Below are 18 crystals that contain aluminium. For each, the elastic constant C33 and elastic constant C12 were calculated with PET-MAD-S 1.6, using UPET.

| crystal | structure | C33 (GPa) | C12 (GPa) |
|---|---|---|---|
| AlGa2SbAs2 | I-4m2 | 94.9 | 23 |
| Al2GaH9 | P-3m1 | 104.7 | 27 |
| Al3GaIn4Sb4As4 | R3m | 100.0 | 35 |
| Al2GaSbAs2 | P3m1 | 124.4 | 36 |
| YAlAg2H8 | I-4 | 90.1 | 37 |
| GaAlAs2 | R3m | 136.4 | 40 |
| Al5Sb2P3 | R3m | 137.7 | 41 |
| AlAuSe2 | P3m1 | 58.0 | 44 |
| Sc2Nb2Al3 | P6/mmm | 207.5 | 46 |
| Al4SiC2 | R3m | 199.9 | 58 |
| ScAlGa2S6 | R3 | 149.4 | 74 |
| Sc4AlN5 | R-3m | 461.9 | 110 |
| ScAl2Ga3N6 | P3m1 | 342.7 | 122 |
| Al3SbAsN | P3m1 | 183.1 | 131 |
| Al2GaBN4 | I-42m | 347.6 | 156 |
| AlGaWO6 | P-42_1m | 462.8 | 179 |
| Na2AlBC2 | P-6m2 | 142.5 | 196 |
| Al2In2BN5 | R3m | 447.6 | 1859 |

The elastic constant C12 spans a range from 23 GPa for AlGa2SbAs2 to 1859 GPa for Al2In2BN5. On the whole, the elastic constant C33 is higher where the elastic constant C12 is higher. This is a tendency, not a law.

Not every pair follows this. Na2AlBC2 has an elastic constant C12 of 196 GPa, and Sc4AlN5 one of 110 GPa. The elastic constant C33 of Na2AlBC2 is lower, however, at 142.5 GPa compared with 461.9 GPa. We may divide the table into two groups. The 3 crystals that contain boron have a mean elastic constant C12 of 737 GPa. The others have one of 67 GPa.